The table that follows gives calculated values of band gap and formation energy for 9 crystals of space group Cmmm that contain arsenic. All calculations were run in GPAW 26.7.0 with PBEsol.

\begin{tabular}{lrr}
\hline
crystal & band gap (eV) & formation energy (eV/atom) \\
\hline
NaAsF4 & 2.316 & -2.2170 \\
InAsF4 & 0.841 & -1.7715 \\
CuAsF4 & 0.000 & -1.4991 \\
AuAsF4 & 0.385 & -1.2438 \\
BiAsO4 & 0.000 & -1.0587 \\
BaSrPd4As4 & 0.000 & -0.7689 \\
TlAsI4 & 0.258 & -0.4629 \\
Na3ScAs2 & 0.000 & -0.4184 \\
ZnCd5As2P2 & 0.000 & 0.0411 \\
\hline
\end{tabular}

- Of the crystals listed, ZnCd5As2P2 has the highest formation energy, at 0.0411 eV/atom, and NaAsF4 the lowest, at −2.2170 eV/atom.
- The table shows a general tendency for the formation energy to decrease with increasing band gap, even if individual crystals depart from it.
- Counter to this trend, the band gap of TlAsI4 (0.258 eV) is larger than that of CuAsF4 (0.000 eV), and yet the formation energy of TlAsI4 (−0.4629 eV/atom) is higher than that of CuAsF4 (−1.4991 eV/atom).
- Taken together, the 4 crystals that contain fluorine reach a mean formation energy of −1.6829 eV/atom. For the remaining crystals the mean is −0.5336 eV/atom.